The effective electron mass and minimum direct gap given here for 10 crystals that contain germanium are computed values. They come from r2SCAN calculations carried out with VASP. The geometries used here come from an earlier relaxation with rev-vdW-DF2. These calculations say nothing about whether all the crystals can be made. A few of them exist only on paper.

\begin{tabular}{lrr}
\hline
crystal & electron mass (mₑ) & minimum direct gap (eV) \\
\hline
GeSn3O4 (P2\_1) & 0.361 & 1.7 \\
MgGe2SnO4 (I4mm) & 0.600 & 1.7 \\
Zn7GeO8 (Cm) & 0.183 & 1.4 \\
GePb7O8 (Cm) & 0.454 & 1.4 \\
Ge7SnSe8 (Cm) & 0.228 & 1.1 \\
GeBi3SbS7 (P3m1) & 0.254 & 0.8 \\
GeBi2Sb2S7 (P3m1) & 0.235 & 0.7 \\
GeBi3SbTe7 (P3m1) & 0.123 & 0.5 \\
GeBi3SbSe7 (P3m1) & 0.159 & 0.4 \\
GeBi2Sb2Te7 (P-3m1) & 0.091 & 0.4 \\
\hline
\end{tabular}

Of all crystals listed, MgGe2SnO4 has the largest effective electron mass (0.600 mₑ). GeBi2Sb2Te7 has the smallest effective electron mass (0.091 mₑ). Crystals with a larger effective electron mass tend to have a larger minimum direct gap. The trend is not strict. GeBi3SbS7 and Zn7GeO8 run against this trend. GeBi3SbS7 has the larger effective electron mass (0.254 mₑ against 0.183 mₑ). Yet its minimum direct gap is smaller, at 0.8 eV against 1.4 eV. For GeBi3SbS7 0.254 mₑ, GeBi3SbSe7 0.159 mₑ, GeBi3SbTe7 0.123 mₑ, the effective electron mass decreases monotonically. The only change along the series is one element descending its group. The 4 crystals that contain oxygen have a mean effective electron mass of 0.399 mₑ. For the others, the mean is 0.182 mₑ.